Maximum atomic spin moment and maximum gap near the Fermi level of point defects in crystals that contain oxygen

Listed here are 14 point defects in crystals that contain oxygen together with their maximum atomic spin moment and maximum gap near the Fermi level. The calculations used HSE06@PBE as implemented in GPAW 26.7.0. Geometries come from a prior relaxation with PBE.

| crystal | crystal structure | defect | max. spin moment of an atom (μB) | max. gap near the Fermi level (eV) |
|---|---|---|---|---|
| SiO2 | P4_12_12 | H interstitial, cell of 25 atoms | 0.263 | 5.37 |
| RbClO3 | R3m | 25% Sr | 0.079 | 5.07 |
| CsLiSO4 | P6_3 | Ba-doped, cell of 28 atoms | 0.075 | 4.89 |
| LiSiNO | Pca2_1 | Li-on-Si antisite, cell of 32 atoms | 0.376 | 4.86 |
| YNbO4 | P2/c | H-doped, cell of 24 atoms | 0.419 | 4.01 |
| ZrSiO4 | I4_1/a | Ta-doped, cell of 24 atoms | 0.732 | 3.88 |
| ZrHfGe2O8 | I-4 | Nb-doped, cell of 24 atoms | 0.650 | 3.88 |
| Zr3HfO8 | P-42m | Nb-doped, cell of 24 atoms | 0.717 | 3.54 |
| HfGeO4 | I4_1/a | Ge vacancy, cell of 23 atoms | 0.430 | 3.42 |
| CsHSO4 | P2_1/c | P-doped, cell of 28 atoms | 0.302 | 2.78 |
| NaHO | P2_1/m | O interstitial, cell of 25 atoms | 0.649 | 2.61 |
| Li2NbSbO6 | R3 | Nb vacancy, cell of 39 atoms | 0.402 | 2.10 |
| SnSiO4 | P2 | Sb-doped, cell of 36 atoms | 0.176 | 1.96 |
| GaInO3 | P6_3/mmc | P-doped, cell of 30 atoms | 0.274 | 1.15 |

- At the top of the range in maximum gap near the Fermi level stands the H interstitial in SiO2 with 5.37 eV. At the bottom stands P-doped GaInO3 with 1.15 eV.
- In this table, maximum gap near the Fermi level and maximum atomic spin moment show no clear relation.
- Similar maximum gaps near the Fermi level (4.89 eV for Ba-doped CsLiSO4, 4.86 eV for the Li-on-Si antisite in LiSiNO) do not bring similar maximum atomic spin moments here: 0.075 μB against 0.376 μB.